Crystals that contain fluorine: band gap and volume per atom

We report band gap and volume per atom of 15 crystals that contain fluorine, all computed with PBEsol using GPAW.

| crystal | structure | band gap (eV) | volume per atom (Å³) |
|---|---|---|---|
| MnPbAsF | P4/nmm | 0.000 | 18.24 |
| K2PtF4 | Fmmm | 0.000 | 17.76 |
| YAg2Te2F | Cmmm | 0.000 | 24.95 |
| K2CuBiF6 | P4/mmm | 0.000 | 18.12 |
| Y3Si2F | P-4m2 | 0.000 | 22.67 |
| NbNF | Cmmm | 0.000 | 12.41 |
| KAgF2 | P-3m1 | 1.625 | 16.44 |
| PbF3 | Fm-3m | 1.778 | 22.41 |
| AlH2F | P4/mmm | 1.857 | 10.56 |
| K2PtF6 | P-3m1 | 2.604 | 14.74 |
| Ge2OF5 | C2/m | 3.152 | 11.27 |
| SrZnF4 | P4/mmm | 3.954 | 13.01 |
| CaZnF4 | P4/mmm | 4.210 | 11.78 |
| RbKBrF | Pmmm | 4.459 | 26.54 |
| Rb3YF6 | I4/mmm | 5.104 | 23.32 |

- RbKBrF has the largest volume per atom (26.54 Å³), AlH2F the smallest (10.56 Å³).
- Sorting by volume per atom reveals no consistent pattern in the band gap.
- Averaged over the 3 crystals that contain yttrium, the volume per atom is 23.65 Å³. The remaining crystals average 16.11 Å³.